Calculations with r2SCAN+D4 in the unnamed plane-wave code provided the formation energy, effective hole mass and effective electron mass of the 9 crystals that contain selenium listed here.

```
crystal        structure  formation energy (eV/atom)  hole mass (mₑ)  electron mass (mₑ)
Zn4Cd4TeSe3S4         Pm                      -0.797             0.3                0.14
In4Se3S             P3m1                      -0.686             0.3                0.14
In4TeSe2S             Pm                      -0.621             0.3                0.14
ZnHgSe2           Pna2_1                      -0.532             0.2                0.05
Ga2AgAsSe2         I-4m2                      -0.477             0.2                0.06
Bi4Se3S3            P2/m                      -0.454             0.5                0.20
Cu8SeSO2           F-43m                      -0.238             0.5                0.56
Cu8SeO3            F-43m                      -0.224             0.5                0.67
H8SeC13             P2/c                       0.010             4.5                2.38
```

In general, the formation energy is higher where the effective electron mass is larger. The tendency fails for Zn4Cd4TeSe3S4 and ZnHgSe2. Although Zn4Cd4TeSe3S4 has the larger effective electron mass, 0.14 mₑ against 0.05 mₑ, its formation energy of -0.797 eV/atom is lower than the -0.532 eV/atom of ZnHgSe2. Ga2AgAsSe2 and In4Se3S form another exception. Although In4Se3S has the larger effective electron mass of the two, at 0.14 mₑ compared with 0.06 mₑ, its formation energy of -0.686 eV/atom is lower than the -0.477 eV/atom of Ga2AgAsSe2. A mean formation energy of -0.559 eV/atom is found for the 5 crystals that contain sulfur, against -0.306 eV/atom for the remaining ones. The highest formation energy belongs to H8SeC13 (0.010 eV/atom). The lowest belongs to Zn4Cd4TeSe3S4 (-0.797 eV/atom).